### Table of band gaps for crystals that contain oxygen

In the table, 8 crystals that contain oxygen are listed together with their band gaps, obtained from HSE06 calculations performed in Quantum ESPRESSO. All structures were relaxed beforehand with LDA, and these geometries were kept for the present calculations. The column of mean atomic mass is given for reference and follows from the formula alone. It cannot be concluded from these calculations that all of the crystals can be prepared, and some of them exist only on paper.

| crystal | structure | mean atomic mass (u) | band gap (eV) |
|---|---|---|---|
| Ba2ScTaO6 | P4/mmm | 59.66 | 2.393 |
| Ca2ScTaO6 | P4/mmm | 40.21 | 3.537 |
| ZrTiO4 | I-4m2 | 33.85 | 3.801 |
| BaNaZrNbO6 | F-43m | 44.04 | 3.813 |
| ZrTiO4 | P-4m2 | 33.85 | 4.066 |
| BaNaZrTaO6 | F-43m | 52.85 | 4.253 |
| TiO2 | Fd-3m | 26.62 | 5.065 |
| SiO2 | Fd-3m | 20.03 | 7.093 |

Of the crystals listed, SiO2 has the largest band gap, 7.093 eV, and Ba2ScTaO6 has the smallest band gap, 2.393 eV. In general, the band gap is smaller where the mean atomic mass is higher. Compare BaNaZrTaO6 and ZrTiO4 (I-4m2): the mean atomic mass is higher for BaNaZrTaO6 (52.85 u against 33.85 u), whereas the band gap of BaNaZrTaO6 is larger (4.253 eV against 3.801 eV). This does not follow the tendency. Separating the 3 crystals that contain tantalum from the others gives mean band gaps of 3.394 eV and 4.768 eV, respectively.